For 10 point defects in crystals that contain selenium, the maximum gap near the Fermi level and defect formation energy were calculated with PBE+D3(BJ). The calculations were run in VASP 6.6.1, and the results are collected in the table below.

| crystal | crystal structure | defect | max. gap near the Fermi level (eV) | defect formation energy (eV) |
|---|---|---|---|---|
| WMoSe4 | Pmma | Mo-on-W antisite, cell of 24 atoms | 0.77 | -0.37 |
| GaInSeS | P-3m1 | In-on-Ga antisite, cell of 32 atoms | 0.67 | 0.07 |
| Hf2Se3S | P-3m1 | Se-on-S antisite, cell of 36 atoms | 0.25 | 0.53 |
| WMo3Se2S6 | P3m1 | Se-on-S antisite (site 4 of 6), cell of 36 atoms | 0.41 | 0.59 |
| WMoSe2S2 | P-6m2 | O interstitial, cell of 25 atoms | 0.71 | 0.86 |
| Sn4SeS7 | Pm | S vacancy (site 7 of 7), cell of 23 atoms | 0.43 | 1.66 |
| Bi2Sb2Te3Se3 | R3m | Te vacancy (site 3 of 3), cell of 29 atoms | 0.39 | 1.79 |
| GaSe | R3m | Ga vacancy (site 1 of 2), cell of 27 atoms | 1.03 | 2.42 |
| Ga7InSe7S | P3m1 | Se vacancy (site 1 of 7), cell of 47 atoms | 0.43 | 2.87 |
| ZrHf3SeS7 | Cm | Hf vacancy (site 3 of 3), cell of 23 atoms | 0.64 | 6.99 |

The maximum gap near the Fermi level ranges from 0.25 eV for the Se-on-S antisite in Hf2Se3S to 1.03 eV for the Ga vacancy in GaSe. In this table, the maximum gap near the Fermi level and the defect formation energy show no clear relation.

All defects are taken as neutral. The energies are given for atoms exchanged with the pure elements.